# Calculated band gap and maximum zone-centre phonon frequency without LO shift of crystals that contain selenium

Using VASP with PBE, I calculated the band gap and maximum zone-centre phonon frequency without LO shift of 7 crystals that contain selenium, and these are the values.

```json
[
  {"crystal": "MgSeO4", "structure": "Cmcm", "band gap (eV)": 2.88, "max. phonon at Γ, no LO shift (cm⁻¹)": 911.1},
  {"crystal": "Y2SeO2", "structure": "P-3m1", "band gap (eV)": 2.15, "max. phonon at Γ, no LO shift (cm⁻¹)": 444.9},
  {"crystal": "CaZrSeC", "structure": "P3m1", "band gap (eV)": 1.08, "max. phonon at Γ, no LO shift (cm⁻¹)": 783.8},
  {"crystal": "AlCuSe2", "structure": "I-42d", "band gap (eV)": 0.86, "max. phonon at Γ, no LO shift (cm⁻¹)": 348.6},
  {"crystal": "AlInSe3", "structure": "R32", "band gap (eV)": 0.00, "max. phonon at Γ, no LO shift (cm⁻¹)": 276.0},
  {"crystal": "ZrHfTi2Se8", "structure": "Cmm2", "band gap (eV)": 0.00, "max. phonon at Γ, no LO shift (cm⁻¹)": 275.5},
  {"crystal": "InCuSe2", "structure": "I-42d", "band gap (eV)": 0.00, "max. phonon at Γ, no LO shift (cm⁻¹)": 197.1}
]
```

The band gap and the maximum zone-centre phonon frequency without LO shift tend to go together: a larger band gap mostly comes with a higher maximum zone-centre phonon frequency without LO shift. Y2SeO2 and CaZrSeC go against this. Y2SeO2 has the larger band gap of the two (2.15 eV against 1.08 eV), but its maximum zone-centre phonon frequency without LO shift of 444.9 cm⁻¹ is lower than the 783.8 cm⁻¹ of CaZrSeC. Of all entries, MgSeO4 shows the highest maximum zone-centre phonon frequency without LO shift, at 911.1 cm⁻¹, while the lowest maximum zone-centre phonon frequency without LO shift belongs to InCuSe2, at 197.1 cm⁻¹.

Measured band gaps are usually larger than those calculated with PBE.